Listed below are the minimum direct gaps of 12 crystals of space group P3m1 that contain tellurium. The numbers come from calculations with PBE0@PBE as the method and GPAW 26.7.0 as the code. Before these calculations, the crystal structures had been relaxed with PBEsol. No calculation enters the mean atomic mass, which follows from the composition given by each formula.

| crystal | minimum direct gap (eV) | mean atomic mass (u) |
|---|---|---|
| WMoTeO9 | 3.9 | 45.95 |
| Zn3BeTe4 | 3.2 | 89.44 |
| BeCdTeSe | 2.8 | 82.00 |
| MgCdTe2 | 2.8 | 97.98 |
| MgZn2Cd3Te6 | 2.4 | 104.82 |
| ZnCdTe2 | 2.3 | 108.25 |
| ZnCd3Te4 | 2.2 | 114.13 |
| Zn3TeSe2 | 2.1 | 80.28 |
| Zn3TeSeS | 2.1 | 72.46 |
| Cd6Te5Se | 1.9 | 115.95 |
| Zn2TeS | 1.8 | 72.60 |
| Cd8Te5S3 | 1.5 | 102.09 |

The largest minimum direct gap in this set belongs to WMoTeO9 (3.9 eV) and the smallest to Cd8Te5S3 (1.5 eV). Between the mean atomic mass and the minimum direct gap, no consistent trend can be seen here. Splitting the table into the 3 crystals that contain sulfur and the rest gives mean minimum direct gap values of 1.8 eV and 2.6 eV.